Comparing density, density of states near the Fermi level, maximum zone-centre phonon frequency without LO shift and elastic constant C11 across crystals that contain tantalum

The table gives calculated values for 11 crystals that contain tantalum. It shows the density, density of states near the Fermi level, maximum zone-centre phonon frequency without LO shift and elastic constant C11. We used PBE in GPAW for all of them. Volumes from PBE are usually a bit larger than measured. This makes the densities slightly too low.

```
crystal         structure  density (g/cm³)  DOS within 0.2 eV of the Fermi level (states/eV per atom)  max. phonon at Γ, no LO shift (cm⁻¹)  C11 (GPa)
TaGe          zinc blende              8.4                                                        0.9                                233.55      98.04
TaAg3          Cu3Au type             11.6                                                        1.9                                128.91     122.62
TaNbSi               P3m1              9.4                                                        0.5                                415.34     204.27
TaFe3               Fm-3m             11.2                                                        0.5                                241.20     283.81
TaV2W             Heusler             12.7                                                        1.3                                251.26     313.40
TaC           zinc blende             11.3                                                        0.4                                623.58     321.78
BaTaO3   cubic perovskite              8.7                                                        0.2                                534.15     345.84
ZrTaB2               R-3m              9.2                                                        0.4                                617.36     353.11
TaW2Mo             P4/mmm             16.2                                                        0.4                                225.94     418.51
TiTaC2             P4/mmm              9.8                                                        0.3                                622.90     570.57
Ta3NbC4            P4/mmm             12.7                                                        0.3                                637.02     615.03
```

- The maximum zone-centre phonon frequency without LO shift is highest for Ta3NbC4, at 637.02 cm⁻¹. It is lowest for TaAg3, at 128.91 cm⁻¹.
- There is a trend in the table. Crystals with a higher maximum zone-centre phonon frequency without LO shift tend to have a lower density of states near the Fermi level.
- An exception is TaV2W. Its maximum zone-centre phonon frequency without LO shift is higher than that of TaW2Mo, at 251.26 cm⁻¹ against 225.94 cm⁻¹. Its density of states near the Fermi level is higher, though, at 1.3 states/eV per atom against 0.4 states/eV per atom.
- The mean maximum zone-centre phonon frequency without LO shift is 627.83 cm⁻¹ for the 3 crystals that contain carbon. It is 330.96 cm⁻¹ for the other crystals.